Crystals that contain hafnium: mean nearest-neighbour distance and band gap

The table below lists the mean nearest-neighbour distance and band gap of 11 crystals that contain hafnium, calculated with WC in GPAW. You can get the mean atomic mass from the formula alone, without any calculation of the crystal.

```
crystal,structure,mean nearest-neighbour distance (Å),mean atomic mass (u),band gap (eV)
HfCo,CsCl type,2.7104,119,0.0
HfTi4NbC6,P3m1,2.1817,45,0.0
Hf2Au,I4/mmm,2.9495,185,0.0
HfWC2,P-6m2,2.1380,97,0.0
HfSnS4,Imma,2.5446,71,0.3
HfSi3C4,Amm2,1.9233,39,0.9
HfSF2,P4/mmm,2.1533,62,1.5
Y2Hf2O7,Fd-3m,2.1168,59,3.0
HfO2,P4_2/mnm,2.0866,70,3.8
HfO2,rutile,2.0866,70,3.8
Li2HfF6,P-31m,2.0188,34,7.5
```

Among these crystals, HfSi3C4 has the smallest mean nearest-neighbour distance (1.9233 Å) and Hf2Au the largest (2.9495 Å). As a rule, the larger the band gap, the smaller the mean nearest-neighbour distance, though not without exceptions. Not every pair follows this. For HfSnS4 and HfWC2 the band gap is 0.3 eV and 0.0 eV, and the mean nearest-neighbour distance is 2.5446 Å and 2.1380 Å, so HfSnS4 has the larger band gap but the larger mean nearest-neighbour distance. Take one more pair, HfO2 (P4_2/mnm) and HfSi3C4. The band gap is 3.8 eV for HfO2 (P4_2/mnm) and 0.9 eV for HfSi3C4, so HfO2 (P4_2/mnm) has the larger band gap. Still, the mean nearest-neighbour distance of HfO2 (P4_2/mnm) (2.0866 Å) is larger than that of HfSi3C4 (1.9233 Å).